The table lists effective hole mass, effective electron mass, volume per atom and band gap for 15 crystals of space group Ima2, calculated at the PBEsol level with VASP.

| crystal | hole mass (mₑ) | electron mass (mₑ) | volume per atom (Å³) | band gap (eV) |
|---|---|---|---|---|
| CO2 | 2.86 | 1.06 | 9.2 | 7.0 |
| GaBSeO2 | 2.46 | 0.36 | 14.3 | 0.9 |
| MgZn2GeO4 | 2.22 | 0.79 | 13.4 | 1.0 |
| Lu2SO2 | 1.78 | 0.45 | 16.1 | 2.2 |
| RbYCdN2 | 1.70 | 0.27 | 24.0 | 0.3 |
| TeSeO4 | 1.29 | 0.46 | 15.3 | 2.7 |
| MgZnO2 | 0.79 | 0.25 | 11.9 | 1.7 |
| NbAgSO2 | 0.75 | 1.57 | 15.0 | 1.1 |
| Cs2SiAsP | 0.67 | 0.54 | 33.5 | 1.1 |
| MgZn2CdO4 | 0.55 | 0.19 | 13.5 | 0.9 |
| TiSnN2 | 0.41 | 0.50 | 14.8 | 1.0 |
| MgZn2HgSe2S2 | 0.27 | 0.11 | 23.1 | 0.9 |
| Al2SbAs | 0.20 | 0.12 | 26.0 | 0.5 |
| Al3InSbAs3 | 0.20 | 0.08 | 25.7 | 0.6 |
| GaAlSb2 | 0.08 | 0.04 | 29.0 | 0.4 |

- In general, the band gap is larger where the effective electron mass is larger.
- The tendency does not hold for MgZn2GeO4 and Lu2SO2. With a larger effective electron mass (0.79 mₑ against 0.45 mₑ), MgZn2GeO4 still has a smaller band gap (1.0 eV against 2.2 eV).
- The effective electron masses span 0.04 mₑ (GaAlSb2) to 1.57 mₑ (NbAgSO2).
- Averaged over the 3 crystals that contain antimony, the effective electron mass is 0.08 mₑ, compared with 0.55 mₑ for the rest.